**Results for films with (0001) faces: surface energy and work function**

For 9 films with (0001) faces, the surface energy and work function were calculated with PBE using Quantum ESPRESSO 7.5, and the results are given below.

| crystal | crystal structure | film | surface energy (J/m²) | work function (eV) |
|---|---|---|---|---|
| Mg3Au(0001) | P6_3/mmc | 12.9 Å | 0.866 | 3.32 |
| WSn2(0001) | P6_222 | 15.0 Å | 0.793 | 4.16 |
| Ni3Sn(0001) | P6_3/mmc | 10.6 Å | 1.369 | 4.70 |
| Al3In(0001) | P6_3/mmc | 5.1 Å | 0.445 | 4.02 |
| Fe3Co2(0001) | R-3m | 12.3 Å | 2.594 | 4.41 |
| TiPd3(0001) | P6_3/mmc | 6.8 Å | 1.581 | 4.94 |
| Cd(0001) | hcp | 7.9 Å | 0.206 | 3.99 |
| Hf(0001) | hcp | 17.7 Å | 1.716 | 4.38 |
| ScAu3(0001) | P6_3/mmc | 9.6 Å | 1.040 | 4.37 |

Crystals with a larger work function tend to have a higher surface energy as well. Against this tendency, the surface energy of Ni3Sn(0001) (1.369 J/m²) is lower than that of Hf(0001) (1.716 J/m²), even though the work function of Ni3Sn(0001) (4.70 eV) is larger than that of Hf(0001) (4.38 eV).